Table 1 gives calculated values of band gaps for 15 crystals that contain silver. The calculations used HSE06 and were run in VASP 6.6.1. The atomic positions and cell shapes had been optimised with r2SCAN in advance. The mean atomic mass is included for reference. It is obtained from the formula rather than computed.

```
crystal          structure  mean atomic mass (u)  band gap (eV)
In2AgAsTe2           I-4m2                 111.3            0.5
In4CuAgAs2Te4         C222                 107.6            0.5
CuAgHgSnSe4           Ama2                 100.8            0.0
CdAg2SnSe4           I-42m                  95.3            0.7
InAgSe2              P-4m2                  95.2            0.7
AgBr           zinc blende                  93.9            2.4
Ag3AsSe4            Pmn2_1                  89.3            0.9
AlAgSiTe2Se2            C2                  82.3            2.5
AlTlAg2S4              I-4                  71.9            1.6
Cs2AgSbCl6           Fm-3m                  70.8            2.2
LaAgO2                R-3m                  69.7            4.3
Ag3AsO3                R3c                  63.8            2.9
YAgO2             P6_3/mmc                  57.2            3.9
VAg3O4                C2/c                  54.8            2.1
LiScAg2Cl6           Fm-3m                  48.0            3.1
```

Across the table, the band gap is largest for LaAgO2 and smallest for CuAgHgSnSe4. The two values are 4.3 eV and 0.0 eV. In most cases, a larger band gap goes with a lower mean atomic mass. A counterexample is found in AgBr and AlTlAg2S4. With 2.4 eV against 1.6 eV, AgBr has the larger band gap. With 93.9 u against 71.9 u, its mean atomic mass is still higher than that of AlTlAg2S4. Crystals that contain oxygen number 4 in this table. Their mean band gap is 3.3 eV, compared with 1.4 eV for the others.

Whether every crystal listed here can be synthesised is not settled by such calculations. Some are known only from theory.